The following table gives the density of states near the Fermi level and net spin moment per atom of 7 crystals of three elements. The values are results of LDA calculations carried out in ABINIT. Structural relaxation preceded these calculations and was done with PBE. The mean atomic mass is fixed by the composition and is not an outcome of the calculations.

```
crystal,DOS within 0.2 eV of the Fermi level (states/eV per atom),net moment per atom (μB),mean atomic mass (u)
CoCu2Sn (P4/mmm),0.7,0.000,76.2
MnCuAs (P4/nmm),0.3,0.000,64.5
CoMoSi (half-Heusler),1.6,0.000,61.0
NiMoSi (half-Heusler),1.4,0.358,60.9
Ni2PBr (R3m),1.1,0.056,57.1
Mn3ZnN (Pm-3m),0.9,0.789,48.8
VCrO4 (Cmmm),0.4,0.498,27.8
```

On the whole, the mean atomic mass is lower where the net spin moment per atom is larger. An exception is NiMoSi: its net spin moment per atom is larger than that of Ni2PBr (0.358 μB against 0.056 μB), yet its mean atomic mass is higher (60.9 u against 57.1 u).